### Calculated work function, surface energy, mean nearest-neighbour distance and density of states near the Fermi level for films that contain nickel

Here I have collected work function, surface energy, mean nearest-neighbour distance and density of states near the Fermi level for 8 films that contain nickel. All values were calculated with PW91, using SIESTA.

| crystal | crystal structure | film | work function (eV) | surface energy (J/m²) | mean nearest-neighbour distance (Å) | DOS within 0.2 eV of the Fermi level (states/eV per atom) |
|---|---|---|---|---|---|---|
| Ni2CuIr(110) | Pmmm | 8.4 Å | 5.01 | 2.252 | 2.54 | 1.73 |
| Co2NiIr(110) | Pmmm | 6.3 Å | 4.87 | 2.342 | 2.49 | 1.42 |
| Ni3Mo(100) | Pmmn | 8.5 Å | 4.81 | 2.429 | 2.48 | 0.97 |
| ZrNi(001) | Cmcm | 8.1 Å | 3.38 | 2.093 | 2.57 | 0.93 |
| NiW(101) | P4/mmm | 10.8 Å | 4.68 | 2.556 | 2.61 | 0.84 |
| NiIrGe2(010) | P2_1/m | 5.4 Å | 4.54 | 1.638 | 2.42 | 0.53 |
| Li2NiAuO4(100) | I-4m2 | 6.5 Å | 4.81 | 0.433 | 2.00 | 0.35 |
| Al3Ni2(0001) | P-3m1 | 19.6 Å | 4.06 | 1.748 | 2.45 | 0.26 |

In most pairs of crystals, the one with the larger mean nearest-neighbour distance also has the higher surface energy. Compare ZrNi(001) and Ni3Mo(100): mean nearest-neighbour distance 2.57 Å and 2.48 Å, surface energy 2.093 J/m² and 2.429 J/m². Here the crystal with the larger mean nearest-neighbour distance has the lower surface energy, against the trend. NiW(101) has the largest mean nearest-neighbour distance here, at 2.61 Å, and Li2NiAuO4(100) the smallest, at 2.00 Å.